This table gives calculated values of the outward shift of the neighbours, maximum gap near the Fermi level and defect formation energy for 17 point defects in crystals that contain tin. The calculations used r2SCAN as implemented in the unnamed plane-wave code.

```
crystal      crystal structure                                                                                defect  mean outward shift of neighbours (Å)  max. gap near the Fermi level (eV)  defect formation energy (eV)
Cd2SnO4                   Pbam                                             O vacancy (5-fold site), cell of 27 atoms                                 -0.05                                0.29                           3.9
TiSnS4                    Imma                                                          Sn vacancy, cell of 35 atoms                                  0.32                                0.29                           4.2
Si6GeSn3C2                  P3                                      Si-on-C antisite (site 1 of 2), cell of 36 atoms                                  0.33                                0.53                           0.2
Cd3Cu2Sn3O8                 C2                                   O vacancy (next to 1 Cu and 1 Sn), cell of 31 atoms                                 -0.34                                0.58                           3.3
Si3SnC4                   P3m1  Si vacancy (site 2 of 3), −1.5% biaxial strain in the (0001) plane, cell of 31 atoms                                  0.23                                0.59                           7.4
CdSnO3                     R32                                                          Sn vacancy, cell of 29 atoms                                  0.22                                0.70                          11.1
Zr2Sn2SeS7                  Cm                                   Zr vacancy (next to 5 S and 1 Se), cell of 23 atoms                                 -0.19                                0.97                           6.4
GeSn3O8                   P2/m                                            Sn vacancy (site 1 of 2), cell of 47 atoms                                  0.03                                1.21                          13.2
SiGe2Sn3N8                  Pm                                     Sn-on-Ge antisite (site 2 of 2), cell of 28 atoms                                  0.14                                1.38                           1.3
Cd2GeSnO6                   R3                                            Cd vacancy (site 2 of 2), cell of 39 atoms                                  0.11                                1.63                           5.8
SiSn3C4                  P-43m                                                   Sn-on-Si antisite, cell of 32 atoms                                  0.23                                1.82                           1.7
HfSn3O8                   C222                                            Sn vacancy (site 2 of 2), cell of 35 atoms                                  0.13                                1.93                          12.6
Hf2SiSnO8                I-4m2                                            Hf vacancy (8-fold site), cell of 23 atoms                                  0.28                                2.13                          18.8
CdSiSnO5                  C2/c                                                          Cd vacancy, cell of 47 atoms                                  0.06                                2.39                           6.1
Ba2TiSnO6                 Amm2                                                   Sn-on-Ti antisite, cell of 40 atoms                                  0.10                                2.93                           4.8
SnSiO4                    Cmmm      O vacancy (3-fold site), −1% biaxial strain in the (001) plane, cell of 23 atoms                                  0.12                                2.98                           4.3
Si3SnO8                   C2/m                                   O vacancy (next to 2 Si and 1 Sn), cell of 47 atoms                                 -0.06                                3.90                           5.1
```

The outward shift of the neighbours does not follow the maximum gap near the Fermi level in any clear way for these crystals. Grouping the table shows a mean outward shift of the neighbours of 0.26 Å among the 3 crystals that contain carbon and of 0.06 Å among the remainder. The outward shift of the neighbours ranges from -0.34 Å for the O vacancy in Cd3Cu2Sn3O8 to 0.33 Å for the Si-on-C antisite in Si6GeSn3C2. Defect energies here are for neutral defects, with atoms exchanged with the pure elements.